Crystals of space group I-42d that contain arsenic: lattice parameter a, bulk modulus, elastic constant C44 and elastic constant C33

Calculations with UPET at the PET-OMat-S level furnish the lattice parameter a, bulk modulus, elastic constant C44 and elastic constant C33 of the 9 crystals of space group I-42d that contain arsenic collected in the following table.

| crystal | a (Å) | bulk modulus (GPa) | C44 (GPa) | C33 (GPa) |
|---|---|---|---|---|
| CdSnAs2 | 6.24 | 42.3 | 27 | 58.39 |
| ZnSnAs2 | 5.94 | 50.8 | 37 | 75.86 |
| In2AsP | 6.07 | 52.5 | 38 | 78.02 |
| MgHfAs2 | 6.10 | 54.1 | 17 | 68.26 |
| ZnGeAs2 | 5.75 | 57.3 | 47 | 93.22 |
| MgSiAs2 | 5.95 | 57.5 | 42 | 70.39 |
| ZnSiAs2 | 5.67 | 66.8 | 58 | 104.77 |
| BeGeAs2 | 5.44 | 67.0 | 59 | 116.94 |
| BeSiAs2 | 5.37 | 76.3 | 68 | 131.67 |

There is a general tendency for the elastic constant C33 to be lower in those crystals whose lattice parameter a is larger. Compare In2AsP with ZnSnAs2. With 6.07 Å against 5.94 Å, In2AsP has a larger lattice parameter a, yet its elastic constant C33 of 78.02 GPa is higher than the 75.86 GPa of ZnSnAs2. Those crystals that contain silicon, 3 in number, average 5.66 Å in lattice parameter a, whereas the rest average 5.92 Å.